Below, the defect formation energy and density of states near the Fermi level are listed for 12 point defects in crystals that contain carbon. These values were obtained from calculations with PBE in Quantum ESPRESSO.

| crystal | crystal structure | defect | defect formation energy (eV) | DOS within 0.4 eV of the Fermi level (states/eV per atom) |
|---|---|---|---|---|
| LiBC5 | Amm2 | C vacancy (site 1 of 3), cell of 27 atoms | 6.71 | 0.10 |
| Nb2AlC | P6_3/mmc | Al-on-C antisite, −0.75% biaxial strain in the (0001) plane, cell of 32 atoms | 5.97 | 0.38 |
| ZrHfCN | R3m | Hf vacancy, cell of 27 atoms | 5.33 | 0.17 |
| NbSi5C6 | P3m1 | C vacancy (site 2 of 6), cell of 47 atoms | 3.13 | 0.23 |
| Hf5Al2C3 | R-3m | Al vacancy, cell of 29 atoms | 2.86 | 0.38 |
| TaWSi2C4 | P3m1 | Cu interstitial, cell of 33 atoms | 2.09 | 0.33 |
| Ti3CN2 | P-3m1 | C vacancy, cell of 23 atoms | 1.07 | 0.39 |
| ZrTiC2 | P4/mmm | C vacancy (next to 2 Ti and 4 Zr), cell of 31 atoms | 0.85 | 0.23 |
| Si2GeC | P-4m2 | Ge-on-Si antisite, −1% biaxial strain in the (001) plane, cell of 32 atoms | 0.56 | 0.19 |
| TaSiC2 | P3m1 | Ta-on-Si antisite (site 1 of 3), cell of 36 atoms | -0.09 | 0.35 |
| Si7C | P-43m | Si-on-C antisite, cell of 32 atoms | -0.14 | 0.05 |
| Ti2CN | R-3m | N-on-C antisite, cell of 28 atoms | -1.68 | 0.34 |

Of all crystals listed, the C vacancy in Ti3CN2 has the highest density of states near the Fermi level, at 0.39 states/eV per atom, and the Si-on-C antisite in Si7C the lowest, at 0.05 states/eV per atom. When the crystals are compared by defect formation energy and by density of states near the Fermi level, no clear connection between the two is found.

The defect energies are for neutral defects, with atoms exchanged with the pure elements.